We take 11 crystals that contain manganese and compare their maximum atomic spin moments, calculated with PBEsol using SIESTA 5.4.2. We used structures already relaxed with PBE and did not relax them again. No calculation is needed for the mean atomic mass, since the formula fixes it.

| crystal | structure | mean atomic mass (u) | max. spin moment of an atom (μB) |
|---|---|---|---|
| KMnS2 | C2/c | 39.54 | 1.7 |
| Mn3Cu3Sn2 | P-6m2 | 74.11 | 2.8 |
| Cs2MnNiI6 | P-3m1 | 114.09 | 4.5 |
| CaMn2As2 | P-3m1 | 59.96 | 3.7 |
| MnInNi2 | P4_2/mmc | 71.79 | 3.7 |
| Mn3SnN | P-4m2 | 59.51 | 2.2 |
| MnBe12 | I4/mmm | 12.54 | 1.7 |
| MnFeCoNi | Pmmn | 57.10 | 2.8 |
| MnB | Pnma | 32.87 | 1.9 |
| MnGe3Se3S | R3m | 67.73 | 4.4 |
| MnS | I-4m2 | 43.50 | 4.2 |

Same mean atomic mass roughly, 59.96 u for CaMn2As2 and 59.51 u for Mn3SnN, but a clear gap in maximum atomic spin moment, 3.7 μB against 2.2 μB. Crystals with a higher mean atomic mass tend to have a larger maximum atomic spin moment as well, though not in every case. The trend fails for Mn3Cu3Sn2 and MnS. Mn3Cu3Sn2 leads in mean atomic mass, 74.11 u to 43.50 u, and yet its maximum atomic spin moment of 2.8 μB is smaller than the 4.2 μB of MnS.